The table lists the Young's modulus and bulk modulus of 13 crystals that contain tungsten, calculated with MACE-MPA-0 in MACE 0.3.16.

| crystal | Young's modulus (GPa) | bulk modulus (GPa) |
|---|---|---|
| Ta2WCN2 (Amm2) | 349.66 | 333.01 |
| WMoB4 (P-3m1) | 479.33 | 331.06 |
| TaIr2W (P4/mmm) | 385.93 | 316.60 |
| CrWB8 (C2/m) | 529.67 | 304.44 |
| CoRu2W (P-6m2) | 289.43 | 299.74 |
| W2Si3Ge (Imma) | 452.51 | 275.91 |
| Hf2TiWN4 (P2/m) | 280.44 | 271.52 |
| W2Si3Ge (Amm2) | 440.82 | 270.65 |
| Ta2Co9W (R3m) | 295.94 | 242.52 |
| Ti2TaCo8W (P3m1) | 182.39 | 202.37 |
| ZrWSi (Ima2) | 263.76 | 190.20 |
| ZrTaNb2W2 (Pmma) | 179.06 | 184.51 |
| Zn3WN4 (P2_1) | 101.42 | 96.05 |

Among the listed crystals, Young's modulus is highest for CrWB8 (529.67 GPa) and lowest for Zn3WN4 (101.42 GPa). The data show a general trend of bulk modulus rising with Young's modulus. Compared with Ta2WCN2, CrWB8 has a higher Young's modulus (529.67 GPa against 349.66 GPa), while its bulk modulus is lower (304.44 GPa against 333.01 GPa). The tendency is also broken by W2Si3Ge (Amm2) relative to CoRu2W: Young's modulus of 440.82 GPa against 289.43 GPa, but bulk modulus of 270.65 GPa against 299.74 GPa, so the bulk modulus of W2Si3Ge (Amm2) is lower despite its higher Young's modulus.